**Calculated defect formation energy, maximum gap near the Fermi level and maximum shift of a host atom of lithium interstitials**

The table below gives the defect formation energy, maximum gap near the Fermi level and maximum shift of a host atom for 13 lithium interstitials. All values were obtained from PBE+D3(BJ) calculations carried out in VASP.

| crystal | crystal structure | defect | defect formation energy (eV) | max. gap near the Fermi level (eV) | max. shift of a host atom (Å) |
|---|---|---|---|---|---|
| BiSb3Te3S3 | Cm | Li interstitial, cell of 31 atoms | -0.87 | 0.40 | 0.38 |
| WMoTe2Se2 | P3m1 | Li interstitial, cell of 25 atoms | -0.22 | 0.50 | 0.09 |
| ZrHfSeS3 | P3m1 | Li interstitial, cell of 25 atoms | -1.91 | 0.51 | 0.19 |
| WMo3S8 | P-6m2 | Li interstitial, cell of 49 atoms | -0.59 | 0.59 | 1.39 |
| Mo2Se3S | P3m1 | Li interstitial, cell of 25 atoms | -0.72 | 0.70 | 0.08 |
| WMoS4 | P-6m2 | Li interstitial, cell of 25 atoms | -0.56 | 0.77 | 0.08 |
| WSe2 | P6_3/mmc | Li interstitial, +1% biaxial strain in the (0001) plane, cell of 25 atoms | -0.12 | 0.79 | 0.08 |
| W3MoS8 | Pmm2 | Li interstitial, cell of 25 atoms | -0.51 | 0.81 | 0.94 |
| W2Se3S | P3m1 | Li interstitial, cell of 25 atoms | -0.33 | 0.85 | 0.97 |
| BiTeCl | P6_3mc | Li interstitial, −1% biaxial strain in the (0001) plane, cell of 25 atoms | -0.98 | 1.24 | 0.18 |
| LiInO2 | P4/nmm | Li interstitial, +1.5% biaxial strain in the (001) plane, cell of 33 atoms | -1.47 | 1.25 | 0.16 |
| CdH2O2 | P-3m1 | Li interstitial, cell of 31 atoms | -0.66 | 1.57 | 0.91 |
| MgBr2 | CdI2 type | Li interstitial, −0.5% biaxial strain in the (0001) plane, cell of 28 atoms | 1.31 | 4.35 | 0.17 |

The largest maximum gap near the Fermi level in the table belongs to the Li interstitial in MgBr2 (4.35 eV) and the smallest maximum gap near the Fermi level to the Li interstitial in BiSb3Te3S3 (0.40 eV). The maximum gap near the Fermi level and the defect formation energy vary largely independently of one another in the present data. The 7 crystals that contain sulfur have a mean maximum gap near the Fermi level of 0.66 eV, compared with 1.62 eV for the remaining crystals.

The defects were treated as neutral, and their energies are referenced to atoms exchanged with the pure elements.